Calculations with B1WC in VASP gave band gaps for 8 crystals that contain oxygen, as tabulated below. Crystal structures were relaxed beforehand with HSE06. Unlike the other columns, mean atomic mass follows from the formula alone.

| crystal | mean atomic mass (u) | band gap (eV) |
|---|---|---|
| Ba2ZrSnO6 (P4/mmm) | 58.1 | 3.814 |
| HfCdO3 (R-3) | 67.8 | 4.337 |
| ZnGa2O4 (spinel) | 38.4 | 4.081 |
| TiSiO4 (P2_1) | 23.3 | 5.252 |
| Ba2ZrGeO6 (P4/mmm) | 53.5 | 3.283 |
| Cd2SnO4 (Pbam) | 58.2 | 1.861 |
| VInO4 (I4_1/a) | 38.3 | 3.025 |
| HfO2 (Pca2_1) | 70.2 | 5.800 |

No clear link between mean atomic mass and band gap appears in these data. The largest band gap in the table belongs to HfO2 at 5.800 eV, the smallest to Cd2SnO4 at 1.861 eV. A similar mean atomic mass does not mean a similar band gap: Ba2ZrSnO6 and Cd2SnO4 have 58.1 u and 58.2 u, but 3.814 eV and 1.861 eV.